Computed minimum direct gaps across crystals of space group P4mm

Set: 7 crystals of space group P4mm. Quantities: minimum direct gaps. Source: HSE06 calculations in VASP 6.6.1. The column of mean atomic mass needs no calculation. The formula fixes it.

| crystal | minimum direct gap (eV) | mean atomic mass (u) |
|---|---|---|
| Ba2ZrTiO6 | 4.02 | 51.0 |
| SrNbNO2 | 3.51 | 45.3 |
| CaNbNO2 | 3.43 | 35.8 |
| BaNbNO2 | 3.26 | 55.2 |
| TiPbS3 | 1.35 | 70.2 |
| SrTaNO2 | 2.72 | 62.9 |
| TiPbSe3 | 0.81 | 98.4 |

A larger minimum direct gap usually goes with a lower mean atomic mass in this table. Ba2ZrTiO6 goes against this. Its minimum direct gap is larger than that of CaNbNO2 (4.02 eV against 3.43 eV). Yet its mean atomic mass is higher (51.0 u against 35.8 u). Only one element is swapped, moving down its group. The minimum direct gap shows no steady trend: CaNbNO2 3.43 eV, SrNbNO2 3.51 eV, BaNbNO2 3.26 eV. Of all entries, Ba2ZrTiO6 shows the largest minimum direct gap, 4.02 eV. At the other end is TiPbSe3, with 0.81 eV. Split the table by whether the crystals contain niobium. The 3 that do have a mean minimum direct gap of 3.40 eV. The others have 2.23 eV.